Calculated band gap and formation energy for crystals that contain cadmium

We calculated the band gap and formation energy of 12 crystals that contain cadmium with PBE+D3(BJ), using GPAW 26.7.0. The table collects the results. Mean atomic mass comes straight from the formula, not from the calculations.

```
crystal      structure  band gap (eV)  formation energy (eV/atom)  mean atomic mass (u)
Al2Cd           I4/mmm           0.00                       0.118                    55
Cd2AsPTe6         P31m           0.00                      −0.011                   110
Cd2AsCl            R3m           0.00                      −0.337                    84
CdTe       zinc blende           0.75                      −0.353                   120
Cd3SeS2           P3m1           0.74                      −0.643                    80
CdHgCl4           C2/m           2.40                      −0.969                    76
ZnCdCl4           C2/m           3.67                      −1.195                    53
CdSnO2            I4mm           0.71                      −1.207                    66
CdSn5O6             Cm           0.37                      −1.266                    67
In2CdGeO6        P-6m2           0.00                      −1.337                    51
MgCdSn2O4           Pm           0.55                      −1.483                    55
CaCdCl4           C2/m           3.79                      −1.870                    49
```

Crystals with a higher formation energy mostly have a higher mean atomic mass too. Al2Cd and Cd3SeS2 go against this. Al2Cd has the higher formation energy, 0.118 eV/atom to −0.643 eV/atom, while its mean atomic mass of 55 u is lower than the 80 u of Cd3SeS2. The formation energy ranges from −1.870 eV/atom for CaCdCl4 up to 0.118 eV/atom for Al2Cd. Calculated with PBE+D3(BJ), band gaps are usually below the measured ones.